Formation energy, volume per atom and shear modulus in a set of crystals of three elements

This table gathers calculated formation energy, volume per atom and shear modulus for 11 crystals of three elements. The calculations were done in UPET 0.3.1 with PET-OMat-S. Unlike the other columns, the mean atomic mass is not calculated here but taken from the formula.

\begin{tabular}{lrrrr}
\hline
crystal & mean atomic mass (u) & formation energy (eV/atom) & volume per atom (Å³) & shear modulus (GPa) \\
\hline
YNiPt4 (Cmmm) & 154.7 & -0.682 & 17.34 & 67.49 \\
MnFeCo6 (Pmm2) & 58.0 & 0.036 & 10.73 & 96.87 \\
LaMnCo (Imma) & 84.3 & 0.042 & 17.53 & 20.28 \\
In4Sb3P (P3m1) & 106.9 & -0.101 & 33.97 & 19.14 \\
HfNbSi4 (F222) & 64.0 & -0.503 & 15.44 & 106.26 \\
Sc5ZrN6 (C2/m) & 33.3 & -1.984 & 11.61 & 158.82 \\
Fe2CoAg (Pmmm) & 69.6 & 0.227 & 13.27 & 43.28 \\
NbGaCo2 (P4/mmm) & 70.1 & -0.211 & 13.09 & 73.20 \\
MnPtTe2 (Imm2) & 126.3 & -0.171 & 22.31 & 16.78 \\
ZrHfN (Pm) & 94.6 & -1.305 & 15.83 & 102.81 \\
AlCo2Mo (Cmmm) & 60.2 & -0.149 & 12.54 & 61.56 \\
\hline
\end{tabular}

- Of the crystals in the table, Sc5ZrN6 has the highest shear modulus, at 158.82 GPa, and MnPtTe2 has the lowest shear modulus, at 16.78 GPa.
- As a rule of thumb for this table, the shear modulus is lower in crystals whose volume per atom is larger.
- The tendency does not hold everywhere. Compare ZrHfN and AlCo2Mo: the volume per atom is 15.83 Å³ for ZrHfN and 12.54 Å³ for AlCo2Mo, while the shear modulus is 102.81 GPa for ZrHfN and 61.56 GPa for AlCo2Mo, so the shear modulus of ZrHfN is higher.
- We find a further case in YNiPt4 and Fe2CoAg. With 17.34 Å³, the volume per atom of YNiPt4 is larger than the 13.27 Å³ of Fe2CoAg, yet the shear modulus of YNiPt4, 67.49 GPa, is higher than that of Fe2CoAg, 43.28 GPa.